Below are net spin moments per atom for 19 crystals that contain lanthanum. The values were computed with r2SCAN, using VASP 6.6.1. All crystal structures come from a prior relaxation with PBEsol. The mean atomic mass is not a calculated result. It follows from the formula.

```json
[
  {"crystal": "LaMn2Ag3", "structure": "P6/mmm", "mean atomic mass (u)": 95.4, "net moment per atom (μB)": 1.298},
  {"crystal": "LaGdPt4", "structure": "F-43m", "mean atomic mass (u)": 179.4, "net moment per atom (μB)": 1.178},
  {"crystal": "LaCo3Ni2", "structure": "Cmmm", "mean atomic mass (u)": 72.2, "net moment per atom (μB)": 0.848},
  {"crystal": "LaMn4Al8", "structure": "I4/mmm", "mean atomic mass (u)": 44.2, "net moment per atom (μB)": 0.829},
  {"crystal": "LaZnFeO4", "structure": "R3m", "mean atomic mass (u)": 46.3, "net moment per atom (μB)": 0.710},
  {"crystal": "La3AlFe2O9", "structure": "Cmmm", "mean atomic mass (u)": 46.6, "net moment per atom (μB)": 0.531},
  {"crystal": "La2FeO4", "structure": "I4/mmm", "mean atomic mass (u)": 56.8, "net moment per atom (μB)": 0.505},
  {"crystal": "LaCoNi4", "structure": "Cmmm", "mean atomic mass (u)": 72.1, "net moment per atom (μB)": 0.504},
  {"crystal": "La2InFeO6", "structure": "R-3", "mean atomic mass (u)": 54.4, "net moment per atom (μB)": 0.500},
  {"crystal": "LaNd3Zr4O14", "structure": "R-3m", "mean atomic mass (u)": 52.8, "net moment per atom (μB)": 0.409},
  {"crystal": "LaNdCuO4", "structure": "I4mm", "mean atomic mass (u)": 58.7, "net moment per atom (μB)": 0.399},
  {"crystal": "NaLaRu2O6", "structure": "P4/mmm", "mean atomic mass (u)": 46.0, "net moment per atom (μB)": 0.396},
  {"crystal": "LaNi5", "structure": "P6/mmm", "mean atomic mass (u)": 72.1, "net moment per atom (μB)": 0.279},
  {"crystal": "LaCo2P2", "structure": "I4/mmm", "mean atomic mass (u)": 63.7, "net moment per atom (μB)": 0.227},
  {"crystal": "La2CrFeO6", "structure": "R-3", "mean atomic mass (u)": 48.2, "net moment per atom (μB)": 0.200},
  {"crystal": "LaCeCl6", "structure": "P-6", "mean atomic mass (u)": 61.5, "net moment per atom (μB)": 0.125},
  {"crystal": "La4NiCuO8", "structure": "Cmmm", "mean atomic mass (u)": 57.6, "net moment per atom (μB)": 0.072},
  {"crystal": "LaFe4Sb12", "structure": "Im-3", "mean atomic mass (u)": 107.3, "net moment per atom (μB)": 0.060},
  {"crystal": "LaFePdGe2", "structure": "F222", "mean atomic mass (u)": 89.3, "net moment per atom (μB)": 0.000}
]
```

The largest net spin moment per atom belongs to LaMn2Ag3, at 1.298 μB. The smallest belongs to LaFePdGe2, at 0.000 μB. No clear connection between net spin moment per atom and mean atomic mass is apparent here.